### Worked example: maximum shift of a host atom, outward shift of the neighbours and defect formation energy of arsenic vacancies

Consider 11 arsenic vacancies. For each of them, maximum shift of a host atom, outward shift of the neighbours and defect formation energy were calculated with PET-OMat-S, using UPET, and the results are collected in the table.

```
crystal      crystal structure                                                                  defect  max. shift of a host atom (Å)  mean outward shift of neighbours (Å)  defect formation energy (eV)
Ni2SbAs                  P-6m2                                            As vacancy, cell of 31 atoms                          0.259                                 0.209                         1.417
In5As4N                    R3m                              As vacancy (site 3 of 4), cell of 29 atoms                          0.387                                −0.186                         1.751
LiCrAsBr                  P3m1                                            As vacancy, cell of 35 atoms                          0.265                                 0.179                         2.050
InAs                      Imm2  As vacancy, +2.25% biaxial strain in the (110) plane, cell of 31 atoms                          0.508                                 0.014                         2.091
Ga2In4As3P3                 Cm                    As vacancy (next to 3 Ga and 1 In), cell of 35 atoms                          0.781                                 0.009                         2.435
Ga4Sb3As                   R3m                                            As vacancy, cell of 31 atoms                          0.759                                −0.152                         2.500
Al2Ga4As5N                  Pm                              As vacancy (site 2 of 5), cell of 23 atoms                          0.516                                −0.150                         2.626
GaAlAs2                    R3m                    As vacancy (next to 1 Al and 3 Ga), cell of 27 atoms                          0.199                                −0.183                         3.184
Al3GaAs2P2                  Pm                             As vacancy (next to 4 Al), cell of 31 atoms                          0.324                                −0.168                         3.594
Nb2AsP                    Imm2                                            As vacancy, cell of 35 atoms                          0.049                                −0.008                         3.630
Al3SbAs2                 I-4m2                                            As vacancy, cell of 29 atoms                          0.313                                −0.171                         3.765
```

Plotted against each other, defect formation energy and maximum shift of a host atom would show no clear trend in this table. Reading down the column, the As vacancy in Ga2In4As3P3 has the largest maximum shift of a host atom, 0.781 Å, and the As vacancy in Nb2AsP the smallest, 0.049 Å. The 3 crystals that contain indium have a mean maximum shift of a host atom of 0.559 Å. The others average 0.336 Å. The defects are neutral, and their energies are for atoms exchanged with the pure elements.